The lattice parameter b and band gap of 17 crystals of space group Ibam were computed with GPAW, using PBE, and are shown in the following table. Band gaps calculated with PBE are usually smaller than measured ones.

```
crystal    b (Å)  band gap (eV)
Ba2SI2    13.482            2.7
Ba2SeI2   13.333            2.6
K2ZnTe2   14.141            2.1
LiGaSe2   11.139            2.0
KAuS5     11.017            1.7
Cs2MnS2   13.997            1.2
Rb2MnSe2  13.869            1.1
Rb2MnS2   13.290            1.1
Sr2CdP2   12.333            1.0
Rb2MnTe2  14.795            0.9
K2MnTe2   14.266            0.8
Sr2ZnP2   12.526            0.8
Sr2HgP2   12.368            0.5
KAuTe5    12.453            0.4
Sr2ZnBi2  13.924            0.0
Cs2CoS2   13.934            0.0
Ca2ZnBi2  13.346            0.0
```

We see no clear connection between the lattice parameter b and the band gap of these crystals. The lattice parameter b hardly differs between Ba2SI2 (13.482 Å) and Ca2ZnBi2 (13.346 Å), while the band gap does: 2.7 eV for Ba2SI2, 0.0 eV for Ca2ZnBi2.